## Crystals of space group R3 that contain germanium compared by densities of states near the Fermi level

For this exercise we calculated the densities of states near the Fermi level of 14 crystals of space group R3 that contain germanium with r2SCAN, using VASP, and collected the results in the table. Before the calculations, all structures were relaxed with a different method, PBEsol. The mean atomic mass is included for comparison. It is taken from the formula and does not depend on the calculations.

<table>
<tr><th>crystal</th><th>mean atomic mass (u)</th><th>DOS within 0.2 eV of the Fermi level (states/eV per atom)</th></tr>
<tr><td>ZnCo4Ge3</td><td>64.9</td><td>0.289</td></tr>
<tr><td>Al3Pd3PtGe</td><td>83.5</td><td>0.215</td></tr>
<tr><td>Pd3RuSi3Ge</td><td>72.2</td><td>0.402</td></tr>
<tr><td>Ta3V3GaGe</td><td>104.8</td><td>1.399</td></tr>
<tr><td>MnRu3Ge4</td><td>81.1</td><td>0.504</td></tr>
<tr><td>Co3MoSi3Ge</td><td>53.7</td><td>0.704</td></tr>
<tr><td>Pt3RuSi3Ge</td><td>105.4</td><td>0.360</td></tr>
<tr><td>Ni3RuSi3Ge</td><td>54.3</td><td>0.332</td></tr>
<tr><td>Ni4Si3Ge</td><td>49.0</td><td>0.313</td></tr>
<tr><td>InCo4Ge3</td><td>71.1</td><td>0.241</td></tr>
<tr><td>Ru3MoGe4</td><td>86.2</td><td>0.670</td></tr>
<tr><td>IrRu3Ge4</td><td>98.2</td><td>0.650</td></tr>
<tr><td>Ni3PtGe4</td><td>82.7</td><td>0.374</td></tr>
<tr><td>VCo3Si3Ge</td><td>48.1</td><td>0.876</td></tr>
</table>

- Knowing the density of states near the Fermi level of a crystal here tells us little about its mean atomic mass.
- Do not expect a monotonic trend everywhere: in Ni3RuSi3Ge 0.332 states/eV per atom, Pd3RuSi3Ge 0.402 states/eV per atom, Pt3RuSi3Ge 0.360 states/eV per atom, the density of states near the Fermi level changes direction along the group.
- No crystal in the table exceeds Ta3V3GaGe in density of states near the Fermi level (1.399 states/eV per atom), and none falls below Al3Pd3PtGe (0.215 states/eV per atom).